### Results for crystals of three elements: volume per atom and shear modulus

The table lists the volume per atom and shear modulus of 9 crystals of three elements, calculated with MACE-MPA-0 in MACE.

```
crystal,structure,volume per atom (Å³),shear modulus (GPa)
TaVN2,Amm2,9.91,124.06
CoNi2B3,Cmcm,7.90,109.79
Ta4Al11Ru,C222,15.42,88.49
GdCoNi4,Cmmm,13.82,67.86
Al2CoCu3,P4mm,12.26,48.22
Ce2CoO4,I4/mmm,13.27,47.21
Mg5ZnS6,P4/mmm,17.56,46.95
TiNb3Al12,Im-3m,15.79,45.51
SrGaIn,Pnma,27.10,20.83
```

Among these crystals, the shear modulus of TaVN2 is highest, at 124.06 GPa. That of SrGaIn is lowest, at 20.83 GPa. A larger volume per atom mostly goes with a lower shear modulus. Ta4Al11Ru departs from this trend: its volume per atom of 15.42 Å³ exceeds the 12.26 Å³ of Al2CoCu3, yet its shear modulus of 88.49 GPa is higher than the 48.22 GPa of Al2CoCu3.